The following table holds the minimum direct gap, mean nearest-neighbour distance and density of 10 crystals that contain silicon. Each value was obtained from a PBE calculation in VASP 6.6.1.

```
crystal               minimum direct gap (eV)  mean nearest-neighbour distance (Å)  density (g/cm³)
Si7Ge (Cmm2)                            0.405                                 2.37              2.5
TiSiSe4 (P2)                            0.527                                 2.32              2.9
Si6PbC7 (I-4m2)                         0.786                                 1.93              4.8
SiPbO4 (P2_1)                           1.093                                 1.79              5.0
ZrSi5C6 (R3)                            1.910                                 1.91              3.7
Cs2CdFeSi6N6 (Fm-3m)                    1.935                                 2.01              2.5
TiSiO4 (P-3m1)                          3.234                                 1.70              1.9
Si2GeO6 (C2/c)                          3.470                                 1.66              3.7
Zr3SiO8 (Amm2)                          3.617                                 1.92              5.3
TaAlSi2O8 (I-4m2)                       4.244                                 1.69              5.4
```

The minimum direct gap and the mean nearest-neighbour distance broadly run in opposite directions. Compare Cs2CdFeSi6N6 with SiPbO4. The minimum direct gap is 1.935 eV for Cs2CdFeSi6N6 and 1.093 eV for SiPbO4. The mean nearest-neighbour distance, however, is 2.01 Å for Cs2CdFeSi6N6 and 1.79 Å for SiPbO4, so it is larger for Cs2CdFeSi6N6. The tendency also fails for Zr3SiO8 and TiSiO4. The minimum direct gap is larger for Zr3SiO8 (3.617 eV) than for TiSiO4 (3.234 eV). The mean nearest-neighbour distance, by contrast, is larger for Zr3SiO8 (1.92 Å) than for TiSiO4 (1.70 Å). At 2.37 Å, the mean nearest-neighbour distance of Si7Ge is the largest in the table. At the other end stands Si2GeO6, with 1.66 Å. The volumes from PBE usually exceed the measured values slightly. This makes the calculated densities slightly too low.